Each of the 10 crystals of space group Cm in this table comes with its band gap, mean nearest-neighbour distance and formation energy, as calculated with r2SCAN in VASP 6.6.1.

```
crystal     band gap (eV)  mean nearest-neighbour distance (Å)  formation energy (eV/atom)
Si3SnC4             0.000                                1.849                        0.75
Si5Ge4C5            0.000                                1.916                        0.47
Si6GeC              0.000                                2.147                        0.18
ScAl2B5As8          0.401                                2.182                       −0.05
Sn4Te2SeS5          0.000                                2.656                       −0.36
Cd7Te3Se3S          0.000                                2.772                       −0.52
Pb6Te3SeS2          0.924                                2.997                       −0.57
Cd6TeSe2S3          0.936                                2.603                       −0.73
Al4GaIn3N8          1.302                                1.936                       −0.87
LaY2Sc3O9           3.812                                2.139                       −3.77
```

Averaged over the 3 crystals that contain silicon, the band gap is 0.000 eV. Averaged over all the others, it is 1.054 eV. The band gap generally moves against the formation energy. Crystals with a higher formation energy mostly show a smaller band gap, even if not all of them do. The trend does not hold for ScAl2B5As8 and Cd7Te3Se3S. With −0.05 eV/atom against −0.52 eV/atom, ScAl2B5As8 is the one whose formation energy is higher, but its band gap is larger (0.401 eV against 0.000 eV). These calculations say nothing about whether each crystal can be made in practice. Some of them exist only on paper.